The table below lists the band gap and effective hole mass of 6 crystals of space group R3m, as I calculated them with PBE in Quantum ESPRESSO 7.5.

\begin{tabular}{lrr}
\hline
crystal & band gap (eV) & hole mass (mₑ) \\
\hline
TiSi4C5 & 0.933 & 0.8 \\
AlInB2N4 & 0.791 & 0.8 \\
Al3GaInN5 & 1.193 & 0.7 \\
Al4SbAs2P & 0.572 & 0.3 \\
Al4Sb2AsP & 0.396 & 0.2 \\
Al3InAs4 & 0.769 & 0.2 \\
\hline
\end{tabular}

No crystal here has a band gap above that of Al3GaInN5 (1.193 eV) or below that of Al4Sb2AsP (0.396 eV). I find that a larger effective hole mass usually goes with a larger band gap here. The tendency does not hold for AlInB2N4 and Al3GaInN5. The effective hole mass of AlInB2N4 is larger (0.8 mₑ against 0.7 mₑ), but its band gap (0.791 eV) is smaller than that of Al3GaInN5 (1.193 eV). The 3 crystals that contain arsenic have a mean band gap of 0.579 eV, the others one of 0.972 eV.